Table of crystals of space group P6_3mc with their bulk modulus and elastic constant C13

Here are 12 crystals of space group P6_3mc with their bulk modulus and elastic constant C13. The values come from PET-OMAD-S calculations run in UPET.

```json
[
  {"crystal": "KGeSb", "bulk modulus (GPa)": 26.9, "C13 (GPa)": 18},
  {"crystal": "NaSnAs", "bulk modulus (GPa)": 27.8, "C13 (GPa)": 16},
  {"crystal": "Li6ZnS4", "bulk modulus (GPa)": 39.6, "C13 (GPa)": 20},
  {"crystal": "MgZnSe2", "bulk modulus (GPa)": 52.9, "C13 (GPa)": 35},
  {"crystal": "LaCdGe", "bulk modulus (GPa)": 63.1, "C13 (GPa)": 40},
  {"crystal": "BeHgS2", "bulk modulus (GPa)": 68.4, "C13 (GPa)": 48},
  {"crystal": "MgHgPtSi", "bulk modulus (GPa)": 107.8, "C13 (GPa)": 62},
  {"crystal": "ScTaInC", "bulk modulus (GPa)": 121.8, "C13 (GPa)": 68},
  {"crystal": "VGaC2", "bulk modulus (GPa)": 163.6, "C13 (GPa)": 116},
  {"crystal": "TaGaC2", "bulk modulus (GPa)": 165.1, "C13 (GPa)": 99},
  {"crystal": "NbAlWC", "bulk modulus (GPa)": 176.9, "C13 (GPa)": 136},
  {"crystal": "TaSiC2", "bulk modulus (GPa)": 202.8, "C13 (GPa)": 130}
]
```

Crystals with a higher elastic constant C13 mostly have a higher bulk modulus as well, though not in every case. KGeSb and NaSnAs go against it. The elastic constant C13 of KGeSb is higher than that of NaSnAs (18 GPa and 16 GPa), but the bulk modulus of KGeSb is lower: 26.9 GPa compared with 27.8 GPa.

Averaged over the 5 crystals that contain carbon, the elastic constant C13 is 110 GPa, compared with 34 GPa for the others. The highest elastic constant C13 here belongs to NbAlWC, at 136 GPa. The lowest elastic constant C13 belongs to NaSnAs, at 16 GPa.